Crystals of space group P6_222 and their lattice parameter a and minimum optical phonon frequency

For 8 crystals of space group P6_222, the table gives lattice parameter a and minimum optical phonon frequency. The values come from PBEsol calculations run in GPAW.

```json
[
  {"crystal": "ZnTe", "a (Å)": 4.2580, "min. optical phonon at Γ (cm⁻¹)": 44.51},
  {"crystal": "CrSi2", "a (Å)": 4.3756, "min. optical phonon at Γ (cm⁻¹)": 204.63},
  {"crystal": "CdTe", "a (Å)": 4.5121, "min. optical phonon at Γ (cm⁻¹)": 10.88},
  {"crystal": "MoSi2", "a (Å)": 4.5801, "min. optical phonon at Γ (cm⁻¹)": 192.84},
  {"crystal": "WSi2", "a (Å)": 4.5824, "min. optical phonon at Γ (cm⁻¹)": 154.31},
  {"crystal": "TaSi2", "a (Å)": 4.7691, "min. optical phonon at Γ (cm⁻¹)": 104.94},
  {"crystal": "GeO2", "a (Å)": 5.4084, "min. optical phonon at Γ (cm⁻¹)": -113.37},
  {"crystal": "MoPb2", "a (Å)": 5.4378, "min. optical phonon at Γ (cm⁻¹)": 50.10}
]
```

At the top of the range in minimum optical phonon frequency stands CrSi2 with 204.63 cm⁻¹. At the bottom stands GeO2 with −113.37 cm⁻¹. Lattice parameter a does not follow minimum optical phonon frequency in any clear way here. The table gives the phonon frequencies. Imaginary frequencies are written with a minus sign, and their presence means this form of the structure is not stable.